## Density of states near the Fermi level, mean nearest-neighbour distance and density of crystals that contain silicon: calculated values

In the table, calculated values of the density of states near the Fermi level, mean nearest-neighbour distance and density are given for 11 crystals that contain silicon. The calculations were performed with CP2K 2026.2 at the rev-vdW-DF2 level. The mean atomic mass was determined from the formula of each crystal, not from the calculations.

```
crystal	structure	DOS within 0.2 eV of the Fermi level (states/eV per atom)	mean nearest-neighbour distance (Å)	density (g/cm³)	mean atomic mass (u)
LuAgSi	P-62m	0.1	2.73	9.098	103.64
NbSi2	I4/mmm	0.3	2.70	5.524	49.69
Hf2Si	R-3m	0.4	2.60	10.281	128.35
HfTi3Si2Ge2	Pm	0.3	2.56	6.728	65.44
SnGeSiC	Pmm2	0.3	2.14	5.116	57.86
Si2GeC	P3m1	0.2	2.07	3.747	35.20
NbSi3SnC3	P3m1	0.5	2.03	5.069	41.49
SiC	Pmma	0.1	1.84	3.093	20.05
ZnSiN2	P-6m2	0.3	1.82	4.240	30.37
TaSi2C3	Imm2	0.2	1.82	6.535	45.53
TiSi2C3	Imm2	0.4	1.81	3.408	23.34
```

Among the crystals listed, the mean nearest-neighbour distance is largest for LuAgSi, at 2.73 Å, and smallest for TiSi2C3, at 1.81 Å. A tendency is observed for the mean nearest-neighbour distance to be larger where the mean atomic mass is higher. Not every pair fits. For HfTi3Si2Ge2 the mean atomic mass is 65.44 u and the mean nearest-neighbour distance is 2.56 Å. For NbSi2 they are 49.69 u and 2.70 Å. The mean nearest-neighbour distance of HfTi3Si2Ge2 is smaller, although its mean atomic mass is higher. An exception is likewise recorded for TaSi2C3 relative to Si2GeC. The higher mean atomic mass belongs to TaSi2C3, at 45.53 u against 35.20 u, yet a mean nearest-neighbour distance of 1.82 Å is obtained for TaSi2C3, which is smaller than the 2.07 Å of Si2GeC.